For 15 crystals of three elements, the minimum direct gaps listed here were calculated with r2SCAN, using the unnamed code. Prior to the calculations, r2SCAN+D3(BJ) was used to relax the crystal structures. The mean atomic mass in the table is not a result of the calculations but follows from the formula.

```
crystal    structure  minimum direct gap (eV)  mean atomic mass (u)
InAuF4          Cmmm                    0.302                 64.63
Nb2Sn3S10       C2/m                    0.323                 57.50
AlB3As4         Imm2                    0.382                 44.89
HfTiSe6           Pm                    0.561                 87.52
Te6H2C7          P-1                    0.578                 56.78
Zr3TiSe8        Pmm2                    0.856                 79.44
H2Se6C7          P-1                    1.117                 37.33
AlAuF4          Cmmm                    1.237                 49.99
WMoS4          P-3m1                    1.566                 68.01
ScSiSe3          R-3                    1.589                 61.99
Al2PN          P-6m2                    1.666                 24.74
Hf3SeS5           R3                    1.792                 86.08
WSeS             R3m                    1.834                 98.29
HfTiO6            Pm                    2.639                 40.29
AlB3N4          Imm2                    3.359                 14.43
```

At the top of the range in minimum direct gap stands AlB3N4 with 3.359 eV, while InAuF4, with 0.302 eV, sits at the bottom. Across these crystals, the minimum direct gap does not follow the mean atomic mass in any evident way. HfTiSe6 and Hf3SeS5 have nearly the same mean atomic mass (87.52 u and 86.08 u) but clearly different minimum direct gaps (0.561 eV and 1.792 eV).